Longitudinal speed of sound and heat capacity at 300 K calculated for crystals that contain aluminium

For 9 crystals that contain aluminium we have calculated the longitudinal speed of sound and heat capacity at 300 K with PBEsol, using VASP, and the results are collected in the following table.

| crystal | longitudinal speed of sound (km/s) | isobaric heat capacity at 300 K (J/(K·mol of atoms)) |
|---|---|---|
| Y2ScAlN4 (R-3m) | 8.094 | 20.00 |
| CaAl2 (cubic Laves) | 6.925 | 23.91 |
| AlNi (C2/m) | 6.707 | 22.71 |
| AlNi (WC type) | 6.670 | 22.83 |
| AlIn3As4 (P-4m2) | 4.315 | 23.47 |
| AlIn2Sb3 (I-4m2) | 3.831 | 23.82 |
| Al3As2N (Cmc2_1) | 6.622 | 20.34 |
| Sc3AlN4 (I4/mmm) | 10.134 | 19.21 |
| AlCuO2 (R-3m) | 7.550 | 17.84 |

On the whole, the heat capacity at 300 K is lower where the longitudinal speed of sound is higher. This is a tendency, not a strict law. The tendency does not hold for CaAl2 and Al3As2N. Here the crystal with the higher longitudinal speed of sound, CaAl2 (6.925 km/s against 6.622 km/s), has the higher heat capacity at 300 K: 23.91 J/(K·mol of atoms) against 20.34 J/(K·mol of atoms). Among the 3 crystals that contain nitrogen, the mean longitudinal speed of sound is 8.283 km/s. The remaining crystals have a mean of 6.000 km/s. Of all the crystals in the table, Sc3AlN4 has the highest longitudinal speed of sound, 10.134 km/s, and AlIn2Sb3 the lowest, 3.831 km/s.